**Crystals of space group Fmmm: calculated Debye temperature, formation energy and shear modulus**

The following data cover 8 crystals of space group Fmmm. For each crystal they give the Debye temperature, formation energy and shear modulus, calculated with PBEsol in VASP.

```
crystal,elastic Debye temperature (K),formation energy (eV/atom),shear modulus (GPa)
TaMo2,382.87,-0.088,108.1
NbMo2,429.81,-0.075,104.0
PdPt3S4,230.86,-0.445,30.3
Cs2Pd2PtS4,147.86,-0.803,9.8
Cr2Pd3Pt3,362.74,-0.160,102.7
Pt2TeS,156.15,-0.205,17.4
Nb2Mo,336.74,-0.060,61.5
Cs2Pt3S4,133.56,-0.782,9.7
```

At -0.060 eV/atom, the formation energy of Nb2Mo is the highest in the set. At -0.803 eV/atom, that of Cs2Pd2PtS4 is the lowest. The data show a tendency for the Debye temperature and the formation energy to move together. A crystal with a higher Debye temperature mostly has a higher formation energy.

One exception concerns TaMo2 and Nb2Mo. Of the two, TaMo2 has the higher Debye temperature, at 382.87 K compared with 336.74 K. Its formation energy of -0.088 eV/atom is nevertheless lower than the -0.060 eV/atom found for Nb2Mo. The mean formation energy is -0.559 eV/atom over the 4 crystals that contain sulfur. Over all other crystals it is -0.096 eV/atom.